# Calculated lattice parameters a for crystals of space group P4/mmm that contain selenium

Using CP2K 2026.2 with optB88-vdW, the lattice parameters a of 6 crystals of space group P4/mmm that contain selenium were calculated, and they are listed in the following table. The column for mean atomic mass follows from the formula of each crystal and does not depend on the calculations. Calculations of this kind cannot tell whether every crystal in this list can actually be made. Some are known only on paper.

```
crystal    a (Å)  mean atomic mass (u)
ZnPtTeSe  3.9306                 116.8
CdPtTeSe  4.0096                 128.5
HgPtTeSe  4.0343                 150.6
PtPbTeSe  4.1509                 152.2
Pb2SeS    4.3637                 131.4
WMoSe6    4.9586                  94.2
```

Among these crystals, the lattice parameter a is largest for WMoSe6 (4.9586 Å) and smallest for ZnPtTeSe (3.9306 Å). In this table, the mean atomic mass and the lattice parameter a show no clear relation. The series ZnPtTeSe 3.9306 Å, CdPtTeSe 4.0096 Å, HgPtTeSe 4.0343 Å differs in only one element, taken further down the same group each time, and the lattice parameter a increases throughout.